**Crystals that contain cobalt compared by density and mean nearest-neighbour distance**

The table below lists the density and mean nearest-neighbour distance of 9 crystals that contain cobalt, all calculated with PBE in the unnamed code.

| crystal | density (g/cm³) | mean nearest-neighbour distance (Å) |
|---|---|---|
| Co3Rh3WMo (P-4m2) | 12.1 | 2.620 |
| CoMo (CsCl type) | 9.5 | 2.600 |
| TiGa5Co (P4/mmm) | 7.0 | 2.538 |
| Co5Ag2 (R-3m) | 9.3 | 2.492 |
| TiCo6Ge6 (P6/mmm) | 8.2 | 2.444 |
| FeCoNi2 (F-43m) | 8.6 | 2.443 |
| CoNi4Si10 (Immm) | 4.8 | 2.329 |
| CoNiSi4 (Fd-3m) | 4.9 | 2.315 |
| Cr2CoAuO4 (C2/m) | 7.6 | 1.974 |

- There is a general tendency for the mean nearest-neighbour distance to be larger where the density is higher, with some exceptions.
- FeCoNi2 and TiGa5Co go against it. The density of FeCoNi2 is higher than that of TiGa5Co (8.6 g/cm³ and 7.0 g/cm³), but the mean nearest-neighbour distance of FeCoNi2 is smaller: 2.443 Å compared with 2.538 Å.
- The density ranges from 4.8 g/cm³ for CoNi4Si10 up to 12.1 g/cm³ for Co3Rh3WMo.
- Averaged over the 3 crystals that contain nickel, the density is 6.1 g/cm³, compared with 8.9 g/cm³ for the others.

Expect the densities here to be slightly low, since PBE usually gives volumes slightly larger than measured.